### Films with (110) faces and their surface energy, electron affinity and minimum direct gap

For 9 films with (110) faces we ran r2SCAN calculations in the unnamed code. The table shows the resulting surface energy, electron affinity and minimum direct gap.

| crystal | crystal structure | film | surface energy (J/m²) | electron affinity (eV) | minimum direct gap (eV) |
|---|---|---|---|---|---|
| AlN(110) | zinc blende | 9.3 Å | 2.52 | 2.677 | 3.45 |
| InP(110) | zinc blende | 22.8 Å | 0.72 | 4.134 | 1.26 |
| Ba4P2O(110) | Cmce | 16.2 Å | 0.59 | 1.276 | 1.32 |
| LaTaO4(110) | Cmc2_1 | 7.6 Å | 1.04 | 1.546 | 4.42 |
| GaP(110) | zinc blende | 5.8 Å | 0.97 | 4.968 | 1.06 |
| AlGaInP3(110) | C222_1 | 15.9 Å | 1.45 | 4.285 | 1.22 |
| SiO2(110) | rutile | 5.9 Å | 1.10 | 3.413 | 5.08 |
| LiH(110) | rock salt | 11.4 Å | 0.79 | 0.909 | 3.69 |
| CdPb4Te5(110) | I4/m | 21.2 Å | 0.27 | 3.965 | 1.03 |

- Crystals with a larger electron affinity tend to have a smaller minimum direct gap, though not in every case.
- The tendency does not hold for SiO2(110) and Ba4P2O(110). The electron affinity of SiO2(110) is 3.413 eV and that of Ba4P2O(110) is 1.276 eV, but the minimum direct gap of SiO2(110) (5.08 eV) is larger than that of Ba4P2O(110) (1.32 eV).
- Likewise, AlGaInP3(110) and CdPb4Te5(110) do not follow the pattern. Although the electron affinity of AlGaInP3(110) (4.285 eV) is larger than that of CdPb4Te5(110) (3.965 eV), the minimum direct gap of AlGaInP3(110) (1.22 eV) is larger than that of CdPb4Te5(110) (1.03 eV).